Table of density of states near the Fermi level and density of states at the Fermi level for crystals of space group P3m1

Each of the 15 crystals of space group P3m1 in the table has its density of states near the Fermi level and density of states at the Fermi level listed, as calculated with PBEsol in VASP. Whether all of these crystals can be made is not something these calculations tell us, and some are known only on paper.

```
crystal,DOS within 0.2 eV of the Fermi level (states/eV per atom),DOS at the Fermi level (states/eV per atom)
AlGa3P2N2,0.090,0.106
Ga3As2N,0.100,0.120
CdGeN2,0.126,0.124
InBSbN,0.132,0.157
SiGeC,0.185,0.213
TaNbN2,0.247,0.252
TiTaVC3,0.333,0.331
GePbC,0.321,0.375
TaNbVC3,0.408,0.397
Zn3CuO4,0.407,0.428
TaNbP2,0.542,0.434
TaVWC3,0.478,0.474
LaTiO3,0.514,0.501
CrMoCN,0.485,0.740
CoNiRu,1.436,1.483
```

CoNiRu tops the table in density of states at the Fermi level with 1.483 states/eV per atom, while AlGa3P2N2 comes last with 0.106 states/eV per atom. There is a tendency for the density of states at the Fermi level to be higher in crystals whose density of states near the Fermi level is higher. An exception appears with TaNbP2 (density of states near the Fermi level 0.542 states/eV per atom, density of states at the Fermi level 0.434 states/eV per atom) and CrMoCN (density of states near the Fermi level 0.485 states/eV per atom, density of states at the Fermi level 0.740 states/eV per atom): the crystal with the higher density of states near the Fermi level, TaNbP2, has the lower density of states at the Fermi level.